Table: density of states near the Fermi level, volume per atom and formation energy for crystals of space group P4/mmm that contain cadmium

The table below lists the density of states near the Fermi level, volume per atom and formation energy of 8 crystals of space group P4/mmm that contain cadmium, which I calculated with PBEsol in VASP.

| crystal | DOS within 0.2 eV of the Fermi level (states/eV per atom) | volume per atom (Å³) | formation energy (eV/atom) |
|---|---|---|---|
| LaCd2Ru2B | 0.667 | 17.98 | -0.12 |
| Mg2CdSnO4 | 0.106 | 12.55 | -1.69 |
| Mg2CdSnSe4 | 0.111 | 22.61 | -0.81 |
| Sr5AlCd4 | 0.666 | 31.04 | -0.27 |
| CdCu | 0.256 | 15.45 | 0.05 |
| CdPd5Se | 0.277 | 15.98 | -0.29 |
| LuCd2Pt | 0.478 | 19.67 | -0.51 |
| Mg2CdSnS4 | 0.082 | 19.86 | -0.92 |

Where the formation energy is higher, the density of states near the Fermi level is mostly higher as well. Compare CdCu and Sr5AlCd4. The formation energy is 0.05 eV/atom for CdCu and -0.27 eV/atom for Sr5AlCd4, the density of states near the Fermi level 0.256 states/eV per atom and 0.666 states/eV per atom. Here the crystal with the higher formation energy has the lower density of states near the Fermi level, contrary to the trend. I find the highest density of states near the Fermi level for LaCd2Ru2B, at 0.667 states/eV per atom, and the lowest for Mg2CdSnS4, at 0.082 states/eV per atom.